# Crystals that contain titanium: effective hole mass and band gap

For 6 crystals that contain titanium, the effective hole mass and band gap were calculated with FLEUR MaX-R8.1 at the PW91 level and are given in the table. Structural relaxation had been carried out beforehand with PBE.

| crystal | structure | hole mass (mₑ) | band gap (eV) |
|---|---|---|---|
| PbTiO3 | cubic perovskite | 0.45 | 1.66 |
| Ti2Pt2SiGe | R3m | 0.69 | 0.88 |
| TiSiC2 | R3m | 1.41 | 1.29 |
| Sr2TiO4 | I4/mmm | 1.51 | 1.97 |
| HfTiO4 | P-42_1m | 2.62 | 2.29 |
| TiO2 | P4_2/mnm | 3.39 | 1.84 |

Of all crystals in the table, HfTiO4 has the largest band gap, at 2.29 eV. Ti2Pt2SiGe has the smallest, at 0.88 eV. The band gap and the effective hole mass tend to increase together: crystals with a larger band gap mostly have a larger effective hole mass. The trend is broken by PbTiO3 and Ti2Pt2SiGe. With 1.66 eV, PbTiO3 has a larger band gap than Ti2Pt2SiGe with 0.88 eV, but the effective hole mass of PbTiO3 (0.45 mₑ) is smaller than that of Ti2Pt2SiGe (0.69 mₑ).